Calculated mean nearest-neighbour distance, work function and density of states near the Fermi level: films that contain silicon

18 films that contain silicon, mean nearest-neighbour distance, work function and density of states near the Fermi level. All values calculated with PBEsol in SIESTA.

| crystal | crystal structure | film | mean nearest-neighbour distance (Å) | work function (eV) | DOS within 0.2 eV of the Fermi level (states/eV per atom) |
|---|---|---|---|---|---|
| TiTaSi4(001) | – | 9 Å, Ta at the surface | 2.54 | 4.04 | 0.666 |
| TiSi(010) | Pnma | 7.3 Å | 2.44 | 3.80 | 0.685 |
| CaNi2Si2(100) | I4/mmm | 3.9 Å | 2.36 | 3.73 | 0.766 |
| ZrTiSiGe(100) | P2_1/m | 9.7 Å | 2.57 | 3.75 | 0.830 |
| FeRu2Si(110) | Heusler | 6.3 Å | 2.49 | 4.69 | 0.953 |
| CaCo2SiAs(101) | – | 7 Å, Si at the surface | 2.33 | 4.44 | 0.787 |
| SrLa3Si4(001) | – | 12 Å, Sr at the surface | 2.76 | 2.33 | 0.827 |
| NiPtSi2(110) | P4mm | 4.6 Å | 2.34 | 4.92 | 0.261 |
| HfTiSi4(001) | – | 9 Å, Hf at the surface | 2.56 | 3.40 | 0.606 |
| Ti2AlRu2Si(001) | – | 7 Å, Al at the surface | 2.45 | 3.41 | 0.813 |
| NiSi2P3(100) | Imm2 | 10.5 Å | 2.23 | 5.25 | 0.414 |
| CoNiSiGe(110) | Pmc2_1 | 8.4 Å | 2.26 | 4.45 | 0.584 |
| CoNiSi4(100) | C2/m | 12.3 Å | 2.29 | 4.88 | 0.256 |
| Hf5Si4Sn6(0001) | – | 13 Å, Si at the surface | 2.77 | 3.66 | 0.638 |
| PdPtSi(100) | I-4m2 | 8.0 Å | 2.42 | 5.01 | 0.430 |
| ZrTiSi2(100) | Pmn2_1 | 7.4 Å | 2.50 | 3.58 | 0.574 |
| PtSi(010) | Pnma | 7.2 Å | 2.39 | 4.85 | 0.373 |
| BaSi2(11-20) | CdI2 type | 6.1 Å | 2.75 | 2.98 | 0.528 |

The table shows a tendency toward a smaller mean nearest-neighbour distance in crystals with a larger work function. One exception: FeRu2Si(110), with work function 4.69 eV, has a mean nearest-neighbour distance of 2.49 Å, while CaNi2Si2(100), with work function 3.73 eV, has 2.36 Å. So FeRu2Si(110) has the larger work function but its mean nearest-neighbour distance is larger. The mean nearest-neighbour distance of Hf5Si4Sn6(0001), 2.77 Å, is the largest in the table. That of NiSi2P3(100), 2.23 Å, is the smallest.